Computed gap between filled and empty levels and maximum shift of a host atom across point defects in crystals that contain oxygen

Here are 16 point defects in crystals that contain oxygen with their gap between filled and empty levels and maximum shift of a host atom, all calculated with r2SCAN in the unnamed plane-wave code.

```
crystal     crystal structure                                               defect  gap between filled and empty levels (eV)  max. shift of a host atom (Å)
Si3GeO8                    P1    Ge-on-Si antisite (site 2 of 3), cell of 24 atoms                                     5.427                           0.48
AlGaO3                     Cc                  Ga-on-Al antisite, cell of 30 atoms                                     3.904                           0.17
Lu3GaO6                   R-3            O vacancy (site 1 of 2), cell of 39 atoms                                     3.215                           0.60
AlGa2InO6                  R3                     O interstitial, cell of 41 atoms                                     2.920                           0.67
Ba2ZrTiO6                Pmm2                  Zr-on-Ti antisite, cell of 40 atoms                                     2.894                           0.15
GeO2                 P4_2/mnm                          O vacancy, cell of 47 atoms                                     2.267                           0.17
Mg4ZnCdO6                  Pm  O vacancy (next to 5 Mg and 1 Zn), cell of 23 atoms                                     1.987                           0.54
MgZn7O8                  Amm2    Mg-on-Zn antisite (site 3 of 4), cell of 32 atoms                                     1.552                           0.02
ScZn3GaO6                 R3m            O vacancy (site 3 of 6), cell of 32 atoms                                     1.213                           0.27
SrSb2O6                 P-31m                         Sb vacancy, cell of 26 atoms                                     0.846                           0.25
Cd2SiGeO6                  R3                  Cd-on-Ge antisite, cell of 40 atoms                                     0.689                           0.28
Ca3SiO5                   R3m           Ca vacancy (site 1 of 3), cell of 26 atoms                                     0.442                           0.54
Sc2AlGaO6                  R3           Sc vacancy (site 1 of 2), cell of 39 atoms                                     0.322                           0.27
Na2LiRh3O6               C2/m                    Li interstitial, cell of 37 atoms                                     0.000                           1.03
Ba2LaNbO6                I4/m                  Ba-on-La antisite, cell of 40 atoms                                     0.000                           0.14
ZnO                  P4_2/mnm                    Li interstitial, cell of 33 atoms                                     0.000                           0.31
```

Compare the O interstitial in AlGa2InO6 and the Zr-on-Ti antisite in Ba2ZrTiO6. Their gap between filled and empty levels is nearly equal, 2.920 eV against 2.894 eV, yet the maximum shift of a host atom is 0.67 Å for the one and 0.15 Å for the other. In this table, the maximum shift of a host atom does not follow the gap between filled and empty levels in any clear way.